### Computed lattice parameter a, Poisson's ratio and formation energy of selected crystals of space group Aem2

Below are the lattice parameter a, Poisson's ratio and formation energy of 13 crystals of space group Aem2. The values are results of PET-OMAD-S calculations carried out with UPET.

| crystal | a (Å) | Poisson's ratio | formation energy (eV/atom) |
|---|---|---|---|
| Mo2Si3Ge | 9.1010 | 0.1923 | −0.50 |
| CdSiAs2 | 8.2816 | 0.3081 | −0.06 |
| Cd2SiSnAs4 | 8.4588 | 0.3125 | −0.07 |
| Hg2GeSe4 | 7.9788 | 0.3125 | −0.19 |
| CdGeAs2 | 8.3662 | 0.3175 | −0.03 |
| Li2HgSiSe4 | 8.3020 | 0.3333 | −0.71 |
| CdPbAs2 | 8.7285 | 0.3347 | 0.11 |
| Ga2CuAgSe4 | 8.0492 | 0.3428 | −0.39 |
| CdCu2SnTeSe3 | 8.3423 | 0.3492 | −0.29 |
| ZnCuAgSnTe4 | 8.7772 | 0.3553 | −0.13 |
| ZnCd2HgSe2S2 | 8.3025 | 0.3600 | −0.52 |
| CdCu2SnTe4 | 8.8277 | 0.3682 | −0.11 |
| CdCu2SnSe4 | 8.2096 | 0.3686 | −0.28 |

With 0.11 eV/atom, CdPbAs2 has the highest formation energy in the table, while Li2HgSiSe4 has the lowest, −0.71 eV/atom. The values show no clear connection between formation energy and lattice parameter a. Separating the 4 crystals that contain arsenic from the others gives mean formation energies of −0.01 eV/atom and −0.35 eV/atom, respectively.